### Table of density, mean nearest-neighbour distance, Debye temperature and bulk modulus for crystals that contain hafnium

Here are 8 crystals that contain hafnium. The density, mean nearest-neighbour distance, Debye temperature and bulk modulus in each row come from AM05 calculations run in VASP 6.6.1.

| crystal | structure | density (g/cm³) | mean nearest-neighbour distance (Å) | elastic Debye temperature (K) | bulk modulus (GPa) |
|---|---|---|---|---|---|
| HfOs | CsCl type | 18.43 | 2.78 | 341.9 | 245 |
| HfRu | CsCl type | 14.18 | 2.77 | 359.8 | 217 |
| HfPdGe | half-Heusler | 10.72 | 2.62 | 301.0 | 151 |
| HfC | rock salt | 13.01 | 2.30 | 552.9 | 256 |
| HfNbC2 | P4/mmm | 10.67 | 2.25 | 655.3 | 290 |
| HfN | rock salt | 14.18 | 2.24 | 517.3 | 293 |
| HfGeO4 | I-4m2 | 7.06 | 1.94 | 426.9 | 189 |
| HfPN3 | Amm2 | 5.89 | 1.73 | 467.7 | 179 |

The Debye temperature ranges from 301.0 K for HfPdGe up to 655.3 K for HfNbC2. Crystals with a higher Debye temperature mostly have a higher bulk modulus too. HfOs and HfPN3 are one counterexample. The Debye temperature of HfPN3 (467.7 K) is higher than that of HfOs (341.9 K), but the bulk modulus of HfPN3 (179 GPa) is lower than that of HfOs (245 GPa).